Below are 13 crystals that contain titanium with their mean nearest-neighbour distance, Fermi velocity and density of states near the Fermi level. The values come from PW91 calculations in SIESTA 5.4.2. The mean atomic mass needs no calculation beyond the formula itself.

| crystal | mean nearest-neighbour distance (Å) | mean atomic mass (u) | mean Fermi velocity (×10⁵ m/s) | DOS within 0.2 eV of the Fermi level (states/eV per atom) |
|---|---|---|---|---|
| TiTaAlCo (Pmmm) | 2.6925 | 79 | 3.4 | 1.043 |
| TiPd (CsCl type) | 2.7482 | 77 | 3.5 | 1.561 |
| TiRu (CsCl type) | 2.6733 | 74 | 7.0 | 0.259 |
| TiRu (R-3m) | 2.6312 | 74 | 5.1 | 0.828 |
| TiAlWC (R3m) | 2.2881 | 68 | 3.2 | 0.613 |
| TiWCN (R3m) | 2.1402 | 64 | 6.0 | 0.349 |
| TiNi (CsCl type) | 2.6044 | 53 | 3.4 | 1.369 |
| TiNbN2 (R-3m) | 2.1524 | 42 | 7.1 | 0.433 |
| ZrTiN2 (P-6m2) | 2.2033 | 42 | 4.1 | 0.295 |
| TiSi (Cmmm) | 2.6406 | 38 | 4.3 | 0.597 |
| Ti2CN (P4/mmm) | 2.1478 | 30 | 5.9 | 0.320 |
| TiB (rock salt) | 2.2657 | 29 | 5.7 | 0.609 |
| TiH (P4_2/mmc) | 1.8714 | 24 | 2.5 | 0.584 |

Where the mean nearest-neighbour distance is larger, the mean atomic mass is mostly higher too. The tendency does not hold for TiSi and TiWCN. Although TiSi has the larger mean nearest-neighbour distance of the two (2.6406 Å, 2.1402 Å), its mean atomic mass of 38 u is lower than the 64 u of TiWCN. With almost equal mean nearest-neighbour distances, 2.6312 Å for TiRu (R-3m) and 2.6406 Å for TiSi, the two still differ clearly in mean atomic mass (74 u, 38 u).